The table lists mean nearest-neighbour distance, maximum zone-centre phonon frequency without LO shift, density of states near the Fermi level and minimum optical phonon frequency for 8 crystals that contain ruthenium. I calculated every value with PBEsol, running CP2K.

\begin{tabular}{lrrrrr}
\hline
crystal & structure & mean nearest-neighbour distance (Å) & max. phonon at Γ, no LO shift (cm⁻¹) & DOS within 0.2 eV of the Fermi level (states/eV per atom) & min. optical phonon at Γ (cm⁻¹) \\
\hline
Ru2P & antifluorite & 2.3887 & 372.13 & 1.23 & 207.8 \\
NbRu3 & Cu3Au type & 2.7363 & 209.84 & 1.10 & 142.7 \\
TaCo2Ru & P4/mmm & 2.5989 & 243.46 & 0.99 & 143.2 \\
Al4NiRu & R-3m & 2.4707 & 319.97 & 0.55 & 101.5 \\
RuMo2N3 & P-6m2 & 2.1239 & 648.01 & 0.53 & -183.9 \\
TiRuSb2O6 & C2/m & 2.0164 & 712.12 & 0.46 & -383.5 \\
Ni3RuSi3Ge & R3 & 2.3807 & 390.23 & 0.36 & 121.0 \\
NiRuSi4 & P4/mmm & 2.3626 & 397.62 & 0.36 & 121.6 \\
\hline
\end{tabular}

There is a tendency for a higher density of states near the Fermi level to come with a larger mean nearest-neighbour distance. Ru2P doesn't follow this. Its density of states near the Fermi level is higher than that of TaCo2Ru (1.23 states/eV per atom against 0.99 states/eV per atom), yet its mean nearest-neighbour distance, 2.3887 Å, is smaller than the 2.5989 Å of TaCo2Ru. Likewise, RuMo2N3 has a higher density of states near the Fermi level than Ni3RuSi3Ge, 0.53 states/eV per atom against 0.36 states/eV per atom, but a smaller mean nearest-neighbour distance, 2.1239 Å against 2.3807 Å. Averaged over the 3 crystals that contain nickel, the density of states near the Fermi level comes to 0.42 states/eV per atom. For the rest it is 0.86 states/eV per atom. Any negative entries among the phonon frequencies are how imaginary frequencies are listed. Where they appear, the structure is not stable in this form.